Computed maximum atomic spin moment and gap between filled and empty levels for point defects in crystals that contain sulfur

The table lists the calculated maximum atomic spin moment and gap between filled and empty levels of 6 point defects in crystals that contain sulfur. All values were obtained with PBE+D3(BJ) in VASP. The geometries were not relaxed in these calculations but had been optimized earlier with r2SCAN.

```
crystal      crystal structure                                            defect  max. spin moment of an atom (μB)  gap between filled and empty levels (eV)
MgS                  rock salt                      Mg vacancy, cell of 53 atoms                             0.002                                      0.00
MgZnCd2TeS3                 Pm                        Tl-doped, cell of 32 atoms                             0.176                                      0.00
NaS                   P6_3/mmc  S-on-Na antisite (site 2 of 2), cell of 32 atoms                             0.187                                      0.02
MgCdS2                    P3m1                        As-doped, cell of 36 atoms                             0.244                                      0.00
CsCSN                     Pnma                                          12.5% Sb                             0.304                                      0.24
LiHS                    Pmc2_1                        Sb-doped, cell of 24 atoms                             0.308                                      0.28
```

In general, a larger gap between filled and empty levels is accompanied by a larger maximum atomic spin moment. An exception to this trend is the S-on-Na antisite in NaS: its gap between filled and empty levels is larger than that of As-doped MgCdS2 (0.02 eV vs 0.00 eV), yet its maximum atomic spin moment is smaller (0.187 μB vs 0.244 μB). When the crystals are divided according to whether they contain magnesium, the mean gap between filled and empty levels is 0.00 eV for the 3 that do and 0.18 eV for those that do not.